The numbers below are calculated, not measured: formation energy, mean nearest-neighbour distance and band gap for 16 crystals of space group I-4m2 that contain selenium, obtained with PBEsol in Quantum ESPRESSO 7.5. Unlike the other columns, the mean atomic mass is simply worked out from the formula.

```
crystal     formation energy (eV/atom)  mean atomic mass (u)  mean nearest-neighbour distance (Å)  band gap (eV)
Mg3SeS2                         -1.345                 36.00                               2.4717          2.854
Mg3Hg2Se5                       -0.795                 86.90                               2.5967          0.532
Zn5SeS4                         -0.787                 53.41                               2.3334          1.816
Zn7Se2S5                        -0.771                 55.42                               2.3407          1.716
MgCd4Se5                        -0.686                 86.88                               2.6168          0.781
Zn4CdSe3S2                      -0.684                 67.50                               2.3979          1.184
ZnCd2SeS2                       -0.642                 72.22                               2.4551          0.918
Cd3SeS2                         -0.599                 80.05                               2.5493          0.738
Zn5TeSe4                        -0.596                 77.04                               2.4631          0.988
Be2Hg3Se4S                      -0.385                 96.77                               2.4326          0.000
HfSeSN2                         -0.210                 63.51                               2.1012          0.000
GeBiSbSe4                       -0.197                102.75                               2.8068          0.000
Hg3SeS2                         -0.180                124.14                               2.5701          0.000
Hg7Se2S5                        -0.180                123.03                               2.5673          0.000
Hg5Te3Se2                       -0.137                154.37                               2.7382          0.000
TiSeSN2                         -0.075                 37.38                               2.0676          0.000
```

Looking down the columns, crystals with a larger band gap usually show a lower formation energy. Zn4CdSe3S2 and Mg3Hg2Se5 go against the trend. The band gap is larger for Zn4CdSe3S2 (1.184 eV versus 0.532 eV), but the formation energy of Zn4CdSe3S2 (-0.684 eV/atom) is higher than that of Mg3Hg2Se5 (-0.795 eV/atom). The 5 crystals that contain mercury have a mean band gap of 0.106 eV, and the rest have a mean of 1.000 eV. With PBEsol, calculated band gaps are usually smaller than the measured values.